A table of Debye temperature, minimum optical phonon frequency and maximum zone-centre phonon frequency without LO shift for crystals that contain aluminium

Here we collect the Debye temperature, minimum optical phonon frequency and maximum zone-centre phonon frequency without LO shift of 7 crystals that contain aluminium. Every value was calculated with SevenNet-0, using SevenNet 0.13.0.

```
crystal,structure,elastic Debye temperature (K),min. optical phonon at Γ (cm⁻¹),"max. phonon at Γ, no LO shift (cm⁻¹)"
Al2Ga5SbAs6,R3m,258,25.81,329.77
Th2Al,I4/mcm,143,48.27,314.10
Al5Ni3CuRu,P4mm,324,54.46,341.12
AlGaInP3,P3m1,330,60.48,384.88
Ba3Al2SnO8,Cm,384,63.41,717.46
Al6CoNiRu4,Cmmm,388,75.46,329.56
Zn2Al3InO8,Cm,535,94.21,674.07
```

The Debye temperature and the minimum optical phonon frequency mostly go up together in this table: a higher Debye temperature usually comes with a higher minimum optical phonon frequency. Not all crystals follow this pattern. The Debye temperature is higher for Al2Ga5SbAs6 (258 K) than for Th2Al (143 K), whereas the minimum optical phonon frequency of Al2Ga5SbAs6 (25.81 cm⁻¹) is lower than that of Th2Al (48.27 cm⁻¹).

A calculation of this kind cannot tell us whether a crystal can be made, and some of the crystals listed here exist only on paper.